## Calculated minimum optical phonon frequency, band gap and maximum zone-centre phonon frequency without LO shift for crystals that contain magnesium

The table below gives the minimum optical phonon frequency, band gap and maximum zone-centre phonon frequency without LO shift of 9 crystals that contain magnesium, calculated with PBEsol in VASP 6.6.1.

| crystal | structure | min. optical phonon at Γ (cm⁻¹) | band gap (eV) | max. phonon at Γ, no LO shift (cm⁻¹) |
|---|---|---|---|---|
| Mg2Ag | I4/mmm | 157 | 0.0 | 265.63 |
| MgAgAs | half-Heusler | 138 | 0.0 | 206.11 |
| Mg3GaC | Pm-3m | 134 | 0.0 | 565.66 |
| Mg2ZnCdTe4 | Pm | 34 | 1.2 | 274.17 |
| Mg3SbH3 | Pm-3m | −409 | 1.3 | 567.10 |
| LiMgP | half-Heusler | 307 | 1.4 | 347.52 |
| Mg3ZnS4 | C2/m | 91 | 1.7 | 336.93 |
| MgZnO2 | P-3m1 | 82 | 1.9 | 645.04 |
| NaMgHBr2 | Pmmm | 58 | 3.5 | 1515.86 |

As a rule, the crystals with a larger band gap also have a higher maximum zone-centre phonon frequency without LO shift, though the rule is not strict. Mg2ZnCdTe4 and Mg3GaC run against this: Mg2ZnCdTe4 has the larger band gap (1.2 eV against 0.0 eV), yet its maximum zone-centre phonon frequency without LO shift is lower (274.17 cm⁻¹ against 565.66 cm⁻¹). With PBEsol, calculated band gaps usually come out smaller than measured ones. Whenever the phonon table shows a negative frequency, keep in mind that it is really an imaginary one. Its presence means that this form of the structure is not stable.